# Minimum optical phonon frequency, maximum zone-centre phonon frequency without LO shift and mean nearest-neighbour distance computed for crystals of space group Pmmm that contain silicon

For 14 crystals of space group Pmmm that contain silicon, the minimum optical phonon frequency, maximum zone-centre phonon frequency without LO shift and mean nearest-neighbour distance given below were obtained from PBEsol calculations performed with the unnamed plane-wave code.

```json
[
  {"crystal": "Ti3NbSi4", "min. optical phonon at Γ (cm⁻¹)": 29.0, "max. phonon at Γ, no LO shift (cm⁻¹)": 398.2, "mean nearest-neighbour distance (Å)": 2.59},
  {"crystal": "Zr2SiGe", "min. optical phonon at Γ (cm⁻¹)": 89.6, "max. phonon at Γ, no LO shift (cm⁻¹)": 328.2, "mean nearest-neighbour distance (Å)": 2.74},
  {"crystal": "TiTaSi2", "min. optical phonon at Γ (cm⁻¹)": -51.0, "max. phonon at Γ, no LO shift (cm⁻¹)": 399.3, "mean nearest-neighbour distance (Å)": 2.58},
  {"crystal": "Ti8Si7Ge", "min. optical phonon at Γ (cm⁻¹)": 91.0, "max. phonon at Γ, no LO shift (cm⁻¹)": 383.3, "mean nearest-neighbour distance (Å)": 2.61},
  {"crystal": "Hf2TaNbSi4", "min. optical phonon at Γ (cm⁻¹)": 42.9, "max. phonon at Γ, no LO shift (cm⁻¹)": 366.2, "mean nearest-neighbour distance (Å)": 2.62},
  {"crystal": "HfTiSi2", "min. optical phonon at Γ (cm⁻¹)": 76.1, "max. phonon at Γ, no LO shift (cm⁻¹)": 359.8, "mean nearest-neighbour distance (Å)": 2.68},
  {"crystal": "Co2PdRuSi8", "min. optical phonon at Γ (cm⁻¹)": 84.4, "max. phonon at Γ, no LO shift (cm⁻¹)": 395.2, "mean nearest-neighbour distance (Å)": 2.32},
  {"crystal": "Co2NiRuSi8", "min. optical phonon at Γ (cm⁻¹)": 109.2, "max. phonon at Γ, no LO shift (cm⁻¹)": 415.6, "mean nearest-neighbour distance (Å)": 2.31},
  {"crystal": "HfCoSi2", "min. optical phonon at Γ (cm⁻¹)": -49.1, "max. phonon at Γ, no LO shift (cm⁻¹)": 369.0, "mean nearest-neighbour distance (Å)": 2.66},
  {"crystal": "Ta4Si3Ge", "min. optical phonon at Γ (cm⁻¹)": -97.9, "max. phonon at Γ, no LO shift (cm⁻¹)": 403.9, "mean nearest-neighbour distance (Å)": 2.58},
  {"crystal": "SiGe3O8", "min. optical phonon at Γ (cm⁻¹)": 140.8, "max. phonon at Γ, no LO shift (cm⁻¹)": 859.4, "mean nearest-neighbour distance (Å)": 1.85},
  {"crystal": "Ti2SiGe", "min. optical phonon at Γ (cm⁻¹)": 90.9, "max. phonon at Γ, no LO shift (cm⁻¹)": 367.4, "mean nearest-neighbour distance (Å)": 2.61},
  {"crystal": "Co2PtRuSi8", "min. optical phonon at Γ (cm⁻¹)": 80.2, "max. phonon at Γ, no LO shift (cm⁻¹)": 403.7, "mean nearest-neighbour distance (Å)": 2.32},
  {"crystal": "Hf2TiNbSi4", "min. optical phonon at Γ (cm⁻¹)": 58.9, "max. phonon at Γ, no LO shift (cm⁻¹)": 370.4, "mean nearest-neighbour distance (Å)": 2.62}
]
```

The largest mean nearest-neighbour distance in the table is that of Zr2SiGe, at 2.74 Å, whereas SiGe3O8, at 1.85 Å, has the smallest. In general, a higher maximum zone-centre phonon frequency without LO shift is accompanied by a smaller mean nearest-neighbour distance. Not all crystals follow this pattern. The maximum zone-centre phonon frequency without LO shift is higher for TiTaSi2 (399.3 cm⁻¹) than for Co2PdRuSi8 (395.2 cm⁻¹), whereas the mean nearest-neighbour distance of TiTaSi2 (2.58 Å) is larger than that of Co2PdRuSi8 (2.32 Å). The table reports imaginary phonon frequencies as negative numbers. Where such a value occurs, the corresponding structure is not stable in this form.